**The change in volume per atom and distance to the site's neighbours of point defects in crystals that contain selenium, as calculated**

All values in the table come from PBE+D3(BJ) calculations in the unnamed plane-wave code, and they cover the change in volume per atom and distance to the site's neighbours of 17 point defects in crystals that contain selenium.

| crystal | crystal structure | defect | change in volume (%) | mean distance to neighbours (Å) |
|---|---|---|---|---|
| Bi3SbTe5Se | P1 | Ti-doped, cell of 30 atoms | -2.33 | 2.8139 |
| W2TeSe3 | P3m1 | 25% P | -1.83 | 2.4228 |
| WSe2 | P6_3/mmc | 25% V, −0.5% biaxial strain in the (0001) plane | -1.05 | 2.4693 |
| WMoSe4 | P-6m2 | S-doped, cell of 24 atoms | -0.71 | 2.4109 |
| WMo3SeS7 | P3m1 | P-doped, cell of 48 atoms | -0.59 | 2.4190 |
| ScSbTeSe2 | R3m | Br-doped, cell of 35 atoms | -0.49 | 2.7613 |
| HfSeS | Cm | 16.7% Sb | -0.42 | 2.8792 |
| NbWSeS3 | P3m1 | P-doped, cell of 24 atoms | -0.29 | 2.4131 |
| Ga3InTe2Se2 | P3m1 | 11.1% Sn | 0.10 | 2.6784 |
| Ga2In2TeSe3 | P3m1 | Si-doped, cell of 32 atoms | 0.12 | 2.4451 |
| NbMoSeS3 | P3m1 | Br-doped, cell of 24 atoms | 0.39 | 2.6066 |
| Pt3SnSe6S2 | P3m1 | 16.7% Cl | 1.45 | 2.5907 |
| Mo3TeSeS4 | Cm | I-doped, cell of 45 atoms | 2.23 | 2.7029 |
| WMoSeS3 | P3m1 | 11.1% Bi | 2.23 | 2.6568 |
| GaSe | P-6m2 | 25% Ge | 3.26 | 2.5381 |
| WSeS | Pm | 12.5% Bi | 3.96 | 2.8618 |
| WMoSe2S2 | P-6m2 | 25% Sb | 4.14 | 2.5644 |

- As far as this table goes, knowing the distance to the site's neighbours tells you little about the change in volume per atom.
- For HfSeS with 16.7% Sb and WSeS with 12.5% Bi, a similar distance to the site's neighbours (2.8792 Å, 2.8618 Å) goes with a clearly different change in volume per atom (-0.42 %, 3.96 %).
- Taking the 9 crystals that contain sulfur, the mean change in volume per atom is 1.46 %, against -0.37 % for the rest.
- Of all the crystals here, WMoSe2S2 with 25% Sb has the largest change in volume per atom (4.14 %) and Ti-doped Bi3SbTe5Se the smallest (-2.33 %).